For 10 crystals that contain tin, the formation energy and band gap were calculated in Quantum ESPRESSO at the PBEsol level and are listed below. Mean atomic masses were derived from the formulas, not obtained from the calculations.

```
crystal     structure  mean atomic mass (u)  formation energy (eV/atom)  band gap (eV)
Sc2SiSnO7          Cm                    32                     -2.8487           3.96
ZrSnPb2O6        Pmm2                    72                     -2.0061           2.29
Mg2SnSe2O2         Cm                    51                     -1.3652           0.20
NiAg2PdSn4      P-3m1                   107                     -0.2196           0.00
ZnCdSnTe3        P3m1                   113                     -0.1972           0.46
Cu4SiSnTe6         Cm                    97                     -0.0417           0.00
Ga3AgSn           R3m                    87                      0.0290           0.00
Si4GeSn            Cm                    51                      0.0607           0.25
Si7GeSn2          R3m                    51                      0.1053           0.00
Si2GeSnC2          Cm                    45                      0.3095           0.00
```

As a general tendency, a higher formation energy goes with a smaller band gap in this table. Compare Si4GeSn with NiAg2PdSn4. The formation energy of Si4GeSn is higher (0.0607 eV/atom against -0.2196 eV/atom), yet its band gap (0.25 eV) is larger than that of NiAg2PdSn4 (0.00 eV). Of the crystals in the table, 3 contain oxygen. Their mean band gap is 2.15 eV, compared with 0.10 eV for the remainder. Measured band gaps are usually larger than those from PBEsol.